# Calculated distance to the site's neighbours and change in volume per atom for point defects in crystals that contain bismuth

In this section we compare 8 point defects in crystals that contain bismuth. With PBE+D4 in CP2K, we calculate their distance to the site's neighbours and change in volume per atom, which the table lists.

```
crystal    crystal structure                                                                defect  mean distance to neighbours (Å)  change in volume (%)
BiTe                   P-3m1                                                              16.7% Se                             3.10                -2.296
Bi2Te3                  R-3m                                            Cl-doped, cell of 35 atoms                             3.03                -0.129
BiSbTe3                 R-3m                                                               16.7% P                             2.74                -7.694
Ba2Ag2BiP              P-6m2                                                              5.56% Cs                             3.67                 0.950
BiSb3Te6                 R3m                                                               5.56% P                             2.67                -2.050
Bi4Se3                  R-3m  Te-doped, +0.8% biaxial strain in the (0001) plane, cell of 28 atoms                             3.18                 0.816
Bi3TeSe2               P-3m1                                                               8.33% P                             2.76                -1.173
Bi4Te3                  R-3m                                                               16.7% P                             2.95                -5.066
```

The largest change in volume per atom we find is that of Ba2Ag2BiP with 5.56% Cs, 0.950 %, and the smallest change in volume per atom is that of BiSbTe3 with 16.7% P, -7.694 %. Crystals with a larger change in volume per atom tend to have a larger distance to the site's neighbours as well. BiSb3Te6 with 5.56% P does not follow this trend. Its change in volume per atom is larger than that of Bi4Te3 with 16.7% P (-2.050 % against -5.066 %), but its distance to the site's neighbours is smaller (2.67 Å against 2.95 Å). We find a further exception in Bi3TeSe2 with 8.33% P and BiTe with 16.7% Se. Although Bi3TeSe2 with 8.33% P has the larger change in volume per atom (-1.173 % for Bi3TeSe2 with 8.33% P, -2.296 % for BiTe with 16.7% Se), its distance to the site's neighbours of 2.76 Å is smaller than the 3.10 Å of BiTe with 16.7% Se.